**Mean nearest-neighbour distance and elastic constant C11, computed for crystals of space group Pm-3m**

The table below lists mean nearest-neighbour distance and elastic constant C11 for 17 crystals of space group Pm-3m, all calculated with PBEsol in VASP.

```
crystal,mean nearest-neighbour distance (Å),C11 (GPa)
Ni3AgC,2.0472,361.9
Mg3H3N,2.0947,178.9
GaCu3N,2.1227,202.3
Ti3InN4,2.1691,451.7
Nb4CN3,2.1978,749.3
Lu3GaN4,2.3125,383.5
HfIn3N4,2.3275,299.1
Sc3MoN,2.3536,210.7
Ti3InGe,2.5246,259.2
Ca3PN,2.5284,160.0
Ca3BiN,2.6257,124.9
Sr3SiO,2.7044,111.6
CaAl6,2.7288,86.8
Ca3ZnS4,2.7593,140.0
Sr3SbN,2.7843,111.2
CdSn3S4,2.8291,144.9
Bi,3.2216,137.6
```

In this set the elastic constant C11 is highest for Nb4CN3 (749.3 GPa) and lowest for CaAl6 (86.8 GPa). In most cases, a crystal whose mean nearest-neighbour distance is larger has a lower elastic constant C11.

Against the trend, Lu3GaN4 combines a larger mean nearest-neighbour distance than Mg3H3N (2.3125 Å versus 2.0947 Å) with a higher elastic constant C11 (383.5 GPa versus 178.9 GPa). Ti3InN4 and Nb4CN3 have nearly the same mean nearest-neighbour distance, 2.1691 Å and 2.1978 Å, but clearly different elastic constants C11, 451.7 GPa and 749.3 GPa.